## Crystals of space group I-4m2: density of states near the Fermi level, volume per atom, formation energy and density

Below are density of states near the Fermi level, volume per atom, formation energy and density for 12 crystals of space group I-4m2. The values come from PBEsol calculations run in VASP.

```
crystal      DOS within 0.2 eV of the Fermi level (states/eV per atom)  volume per atom (Å³)  formation energy (eV/atom)  density (g/cm³)
ZrCoMoSi2                                                         0.97                  14.9                      -0.494              6.7
WMoN                                                              0.65                  11.9                      -0.339             13.7
LaCoPdSi2                                                         0.60                  16.8                      -0.829              7.1
In2GeTe4                                                          0.60                  29.5                      -0.106              6.5
SnAs2Te4                                                          0.59                  29.1                       0.041              6.3
W2Ge3C5                                                           0.36                  12.3                       0.564              8.7
HfTiCN                                                            0.30                  10.8                      -1.472              9.7
AlB2Sb2P                                                          0.27                  18.6                       0.300              4.8
SnAs2Se4                                                          0.25                  23.9                      -0.097              5.8
CoNi2Si3Ge3                                                       0.24                  13.8                      -0.340              6.4
Au4NCl                                                            0.22                  17.8                       0.577             13.0
Li2PdPbO4                                                         0.21                  11.0                      -1.202              7.4
```

- Of all entries, In2GeTe4 shows the largest volume per atom (29.5 Å³) and HfTiCN the smallest (10.8 Å³).
- Sorting by density brings out an inverse trend. A higher density generally means a smaller volume per atom.
- In2GeTe4 and AlB2Sb2P go against this. In2GeTe4 has the higher density (6.5 g/cm³ against 4.8 g/cm³), yet its volume per atom is larger: 29.5 Å³ against 18.6 Å³.
- In2GeTe4 is denser than AlB2Sb2P even though its volume per atom is larger. The reason is mass: its atoms average 116 u against 54 u for AlB2Sb2P. Density is mean atomic mass over volume per atom, so this accounts for the difference.
- Also against the tendency: Au4NCl has a higher density than CoNi2Si3Ge3 (13.0 g/cm³ and 6.4 g/cm³), while its volume per atom is larger (17.8 Å³ and 13.8 Å³).
- Despite more room per atom, Au4NCl is the denser one. Its atoms are heavier on average, 140 u compared with 53 u in CoNi2Si3Ge3, and since density is mean atomic mass divided by volume per atom, that settles it.
- Similar density does not mean similar volume per atom. For In2GeTe4 and CoNi2Si3Ge3, the density is 6.5 g/cm³ and 6.4 g/cm³, the volume per atom 29.5 Å³ and 13.8 Å³.